For 16 point defects in crystals that contain sulfur, the table reports distance to the site's neighbours and change in volume per atom. All entries come from PBEsol calculations run in the unnamed code.

| crystal | crystal structure | defect | mean distance to neighbours (Å) | change in volume (%) |
|---|---|---|---|---|
| Cs4Au6S5 | P31m | 12.5% Ba | 3.863 | −3.097 |
| Na2PS3 | C2/m | K-doped, cell of 36 atoms | 3.033 | 2.667 |
| CsAg3S2 | C2/m | Cl-doped, cell of 36 atoms | 2.906 | 0.596 |
| In2Ag2Se3S | C2 | Cd-doped, cell of 32 atoms | 2.594 | −0.385 |
| Mg2ZnSe2S | Cmc2_1 | Hg-doped, cell of 48 atoms | 2.580 | 1.105 |
| TiSnS4 | Imma | Sb-doped, cell of 36 atoms | 2.566 | 0.279 |
| GeS2 | I-42d | 12.5% Te | 2.565 | 5.807 |
| AlAgS2 | P3m1 | Sc-doped, cell of 36 atoms | 2.552 | 1.315 |
| Zn5Be2Se3S4 | R3m | Bi-doped, cell of 42 atoms | 2.533 | 1.542 |
| CdAg2SnSeS3 | Cm | Mg-doped, cell of 32 atoms | 2.497 | 0.751 |
| TiS | NiAs type | P-doped, cell of 36 atoms | 2.453 | 0.300 |
| AgHgAsS3 | Cc | 16.7% P | 2.412 | −0.922 |
| CuSbS2 | Pnma | Ti-doped, cell of 32 atoms | 2.362 | 0.629 |
| Zn2AlCuS4 | I-42m | Ti-doped, cell of 40 atoms | 2.335 | 0.465 |
| Ga2TeS2 | I4_1md | P-doped, cell of 30 atoms | 2.333 | 0.138 |
| Cr2FeS4 | spinel | Co-doped, cell of 28 atoms | 2.279 | −1.692 |

No clear relation between change in volume per atom and distance to the site's neighbours appears in this table. Among all entries, GeS2 with 12.5% Te shows the largest change in volume per atom (5.807 %) and Cs4Au6S5 with 12.5% Ba the smallest (−3.097 %).